# Results for crystals that contain zinc: effective hole mass, density, effective electron mass and minimum direct gap

The effective hole mass, density, effective electron mass and minimum direct gap in this table rest on calculations with PBEsol in VASP and cover 7 crystals that contain zinc.

<table>
<tr><th>crystal</th><th>structure</th><th>hole mass (mₑ)</th><th>density (g/cm³)</th><th>electron mass (mₑ)</th><th>minimum direct gap (eV)</th></tr>
<tr><td>ZnPbS2</td><td>Pmmn</td><td>0.30</td><td>6.723</td><td>0.277</td><td>1.06</td></tr>
<tr><td>ZnO</td><td>P6_3/mmc</td><td>1.07</td><td>5.941</td><td>0.159</td><td>0.94</td></tr>
<tr><td>ZnCdSeS</td><td>Pmm2</td><td>0.23</td><td>5.107</td><td>0.100</td><td>0.90</td></tr>
<tr><td>Zn2SeS</td><td>P-4m2</td><td>0.29</td><td>4.830</td><td>0.129</td><td>1.55</td></tr>
<tr><td>Mg2ZnCdSe4</td><td>Pm</td><td>0.29</td><td>4.385</td><td>0.121</td><td>1.33</td></tr>
<tr><td>Mg5ZnO6</td><td>P31m</td><td>1.15</td><td>3.302</td><td>0.322</td><td>2.91</td></tr>
<tr><td>ZnH4SN2</td><td>P2_1</td><td>0.67</td><td>2.703</td><td>0.636</td><td>3.09</td></tr>
</table>

As a rule, the minimum direct gap is smaller where the density is higher, with some exceptions. Against the trend, the minimum direct gap of ZnPbS2 is larger than that of ZnCdSeS, 1.06 eV against 0.90 eV, although its density is higher, 6.723 g/cm³ against 5.107 g/cm³. The table places ZnPbS2 at the top in density with 6.723 g/cm³ and ZnH4SN2 at the bottom with 2.703 g/cm³.